**Computed surface energy and mean nearest-neighbour distance, films that contain cobalt**

The table lists the surface energy and mean nearest-neighbour distance of 17 films that contain cobalt, calculated with PET-OMat-S in UPET 0.3.1.

| crystal | crystal structure | film | surface energy (J/m²) | mean nearest-neighbour distance (Å) |
|---|---|---|---|---|
| TaCo2(10-10) | P6_3/mmc | 12.4 Å | 2.63 | 2.462 |
| TaCoSb(110) | half-Heusler | 6.3 Å | 1.06 | 2.529 |
| Co2Cu(001) | P2/m | 18.2 Å | 1.67 | 2.445 |
| HfTiCo2Sb2(11-20) | R3m | 4.2 Å | 1.57 | 2.348 |
| FeCo5(001) | P2/m | 12.0 Å | 2.10 | 2.457 |
| FeCoN(100) | Pmn2_1 | 4.2 Å | 1.64 | 1.824 |
| Fe2Co4Ni(100) | C2/m | 5.0 Å | 2.56 | 2.424 |
| La2Co3(110) | Cmce | 6.4 Å | 0.94 | 2.428 |
| Al2CoNi(010) | Pmc2_1 | 14.8 Å | 1.90 | 2.373 |
| FeCo(010) | P2_1/m | 10.0 Å | 2.34 | 2.400 |
| CoRh(10-10) | R-3m | 4.6 Å | 2.21 | 2.438 |
| CoNiB2(100) | Pmn2_1 | 8.9 Å | 2.70 | 1.941 |
| Co2NiSi6(100) | I4/mmm | 5.7 Å | 1.58 | 2.305 |
| AlCoO3(0001) | R-3 | 12.9 Å | 1.52 | 1.837 |
| Fe2Co5(100) | C2/m | 4.1 Å | 2.33 | 2.346 |
| SrCo2As2(101) | I4/mmm | 3.8 Å | 0.90 | 2.476 |
| Co3Se4(001) | C2/m | 5.3 Å | 0.69 | 2.232 |

The highest surface energy belongs to CoNiB2(100), at 2.70 J/m², and the lowest surface energy to Co3Se4(001), at 0.69 J/m². The mean nearest-neighbour distance gives no clear guide to the surface energy here. Averaged over the 5 crystals that contain iron, the surface energy is 2.19 J/m², against 1.61 J/m² for the others. Co2Cu(001) and Fe2Co4Ni(100) have nearly the same mean nearest-neighbour distance (2.445 Å and 2.424 Å), but their surface energy differs clearly: 1.67 J/m² against 2.56 J/m².